**Volume per atom and density of crystals of two elements, calculated values**

I computed the volume per atom and density for 10 crystals of two elements with SevenNet-l3i5, using SevenNet, and collect the results in the following table. I obtained the mean atomic mass from the formula of each crystal, not from the calculations.

```
crystal,mean atomic mass (u),volume per atom (Å³),density (g/cm³)
LaMg7 (P4/mmm),38.6,25.5,2.518
MnS (R-3m),43.5,16.8,4.305
Ge5C (P2/m),62.5,19.4,5.363
PdF2 (rutile),48.1,14.2,5.630
V3Si (Fm-3m),45.2,13.0,5.781
NiSb (NiAs type),90.2,17.5,8.554
MnCo3 (Cu3Au type),57.9,10.5,9.124
Hf2Ga (I4/mcm),142.2,19.9,11.885
IrSi (CsCl type),110.2,13.6,13.472
IrRu3 (P6_3/mmc),123.9,14.1,14.599
```

- I find the highest density for IrRu3 (14.599 g/cm³) and the lowest for LaMg7 (2.518 g/cm³).
- Crystals with a higher mean atomic mass mostly have a higher density as well.
- One counterexample is Ge5C compared with V3Si. Its mean atomic mass is higher (62.5 u versus 45.2 u), while its density is lower (5.363 g/cm³ versus 5.781 g/cm³).
- Density is mean atomic mass over volume per atom. The mean mass is higher for Ge5C, but its volume per atom of 19.4 Å³ exceeds the 13.0 Å³ of V3Si by enough to make Ge5C less dense.